**Table of band gap and surface energy for films with (001) faces that contain phosphorus**

For 11 films with (001) faces that contain phosphorus, the table gives the band gap and surface energy, all calculated in GPAW at the r2SCAN level.

| crystal | crystal structure | film | band gap (eV) | surface energy (J/m²) |
|---|---|---|---|---|
| CoWP(001) | Pnma | 13.4 Å | 0.0 | 2.55 |
| BiPO4(001) | Cmcm | 10.8 Å | 4.4 | 0.38 |
| WP(001) | Pnma | 6.2 Å | 0.0 | 2.33 |
| CuP2(001) | P2_1/c | 6.9 Å | 0.0 | 1.35 |
| NiP2(001) | C2/c | 14.5 Å | 0.0 | 1.83 |
| Li4PH(001) | I4_1/a | 12.1 Å | 1.7 | 0.71 |
| Cd2P3I(001) | C2/c | 3.7 Å | 1.5 | 0.42 |
| RhPSe(001) | P2_13 | 11.6 Å | 0.3 | 1.15 |
| AlSiP3(001) | Pnma | 6.1 Å | 1.4 | 0.48 |
| SrSnP(001) | P4/nmm | 8.9 Å | 0.0 | 0.84 |
| In2AsP(001) | P2_13 | 11.1 Å | 0.8 | 0.52 |

The highest surface energy in the table belongs to CoWP(001), at 2.55 J/m², and the lowest surface energy belongs to BiPO4(001), at 0.38 J/m². There is a general tendency here: the band gap is mostly smaller where the surface energy is higher. Compare Li4PH(001) with AlSiP3(001). Although the surface energy of Li4PH(001) is higher (0.71 J/m² against 0.48 J/m²), its band gap is larger, at 1.7 eV against 1.4 eV.